Table of densities of states near the Fermi level for crystals that contain lead

SIESTA 5.4.2 was used with PBEsol to calculate the densities of states near the Fermi level of 14 crystals that contain lead. The table gives the results. The geometries were not relaxed in these runs. They had been relaxed with r2SCAN before. The column of mean atomic mass is not output of the calculations. It is taken from the formula.

| crystal | mean atomic mass (u) | DOS within 0.2 eV of the Fermi level (states/eV per atom) |
|---|---|---|
| Nb6AlPb (Pm-3) | 98.95 | 1.427 |
| Mn3Pb (Cu3Au type) | 93.00 | 1.370 |
| SrAl2PbO6 (P4/mmm) | 44.48 | 0.567 |
| Lu2Pd2Pb (P4/mbm) | 154.00 | 0.524 |
| AuPdPb4 (I422) | 188.70 | 0.442 |
| ZrNbPb2O6 (P4/mmm) | 69.45 | 0.436 |
| AgAuPb3 (C2) | 185.29 | 0.430 |
| SiPb7 (P3m1) | 184.81 | 0.344 |
| TiTaPb2O6 (Fm-3m) | 73.92 | 0.296 |
| Al2SnPbO6 (P4/mmm) | 47.59 | 0.235 |
| GePb5C4 (P3m1) | 115.67 | 0.219 |
| Sr2NbPbO6 (Fm-3m) | 57.13 | 0.184 |
| Si3Pb (P2/m) | 72.86 | 0.103 |
| Zn2Pb2SbAsP2 (P1) | 100.47 | 0.056 |

Sorting by the mean atomic mass does not sort the density of states near the Fermi level in any clear way. Nb6AlPb and Zn2Pb2SbAsP2 have nearly the same mean atomic mass, 98.95 u and 100.47 u. Their density of states near the Fermi level differs clearly, 1.427 states/eV per atom against 0.056 states/eV per atom.